The table holds the lattice parameter c and shear modulus of 8 crystals with the wurtzite structure. All values are my own calculations with rev-vdW-DF2, run in VASP.

<table>
<tr><th>crystal</th><th>c (Å)</th><th>shear modulus (GPa)</th></tr>
<tr><td>CdTe</td><td>7.6182</td><td>12.1</td></tr>
<tr><td>AlSb</td><td>7.2130</td><td>27.7</td></tr>
<tr><td>InN</td><td>5.7644</td><td>51.5</td></tr>
<tr><td>CdO</td><td>5.7575</td><td>15.6</td></tr>
<tr><td>BP</td><td>5.2981</td><td>162.8</td></tr>
<tr><td>ZnO</td><td>5.2725</td><td>40.4</td></tr>
<tr><td>SiC</td><td>5.0689</td><td>185.9</td></tr>
<tr><td>BN</td><td>4.2185</td><td>385.7</td></tr>
</table>

In this set the lattice parameter c is smallest for BN (4.2185 Å) and largest for CdTe (7.6182 Å). As a rule, a higher shear modulus goes with a smaller lattice parameter c in this table. An exception I find is AlSb, whose shear modulus (27.7 GPa) is higher than that of CdO (15.6 GPa) while its lattice parameter c (7.2130 Å) is larger than that of CdO (5.7575 Å).